The following table gives calculated values for the density and volume per atom of 8 elemental crystals. The calculations were carried out in VASP 6.6.1 with PBE+D3(BJ).

```
crystal  structure  density (g/cm³)  volume per atom (Å³)
Hg          I4/mmm             12.9                  25.8
Bi            Pnma             10.6                  32.8
Cd             fcc              8.7                  21.6
Ga             fcc              6.5                  17.9
I             Fmmm              5.6                  37.5
Te         diamond              4.8                  44.2
C             Fmmm              2.3                   8.8
Cl         diamond              1.8                  32.2
```

For the crystals listed, volume per atom and density appear to be unrelated. A useful relation for what follows: density equals mean atomic mass over volume per atom. For a mass in u and a volume in Å³, we multiply by 1.6605 to express the density in g/cm³.

Although Bi and Cl have almost equal volume per atom, 32.8 Å³ and 32.2 Å³, their values of density are clearly different, 10.6 g/cm³ and 1.8 g/cm³. Of the crystals in the table, Hg has the highest density, 12.9 g/cm³, and Cl has the lowest, 1.8 g/cm³.